This table reports the density, density of states near the Fermi level and mean nearest-neighbour distance of 10 crystals of space group Pmm2, calculated with PBEsol using SIESTA.

\begin{tabular}{lrrr}
\hline
crystal & density (g/cm³) & DOS within 0.2 eV of the Fermi level (states/eV per atom) & mean nearest-neighbour distance (Å) \\
\hline
Ag6SiSb & 9.5 & 0.244 & 2.842 \\
CuAu2Pd3Sn2 & 12.8 & 0.378 & 2.793 \\
ScGa2Mo & 6.9 & 0.694 & 2.771 \\
HfTa2VSi4 & 9.5 & 0.452 & 2.612 \\
Ti2TaMoSi4 & 6.8 & 0.450 & 2.609 \\
GaCu6Sn & 9.1 & 0.282 & 2.564 \\
InBAsP & 5.1 & 0.072 & 2.208 \\
TaNbN2 & 11.8 & 0.066 & 2.208 \\
SnGeSiC & 5.3 & 0.299 & 2.119 \\
LaCoSO2 & 6.0 & 0.594 & 2.066 \\
\hline
\end{tabular}

No clear relation between the density of states near the Fermi level and the density is apparent in this table. Of all entries, TaNbN2 has the lowest density of states near the Fermi level at 0.066 states/eV per atom, whereas ScGa2Mo reaches 0.694 states/eV per atom, the highest density of states near the Fermi level listed.